For each of 7 films with (11-20) faces, the table lists the surface energy and mean nearest-neighbour distance. These are computed values, obtained with PET-MAD-S 1.6 as implemented in UPET 0.3.1.

```
crystal           crystal structure    film  surface energy (J/m²)  mean nearest-neighbour distance (Å)
TiNbC2(11-20)                  R-3m   9.3 Å                    3.7                               2.1163
Re(11-20)                       hcp  12.4 Å                    3.5                               2.6177
PtRh(11-20)                    R-3m   6.9 Å                    2.3                               2.6247
AlInCu2O4(11-20)              P-3m1   6.2 Å                    0.9                               1.8485
BaZnGaPt(11-20)                 R3m   4.4 Å                    0.8                               2.6808
AlIn4P5(11-20)                  R3m   8.2 Å                    0.7                               2.4679
Ga3SbP2(11-20)                 P3m1   4.0 Å                    0.5                               2.3548
```

Sorting the crystals by mean nearest-neighbour distance does not bring the surface energy into any recognisable order.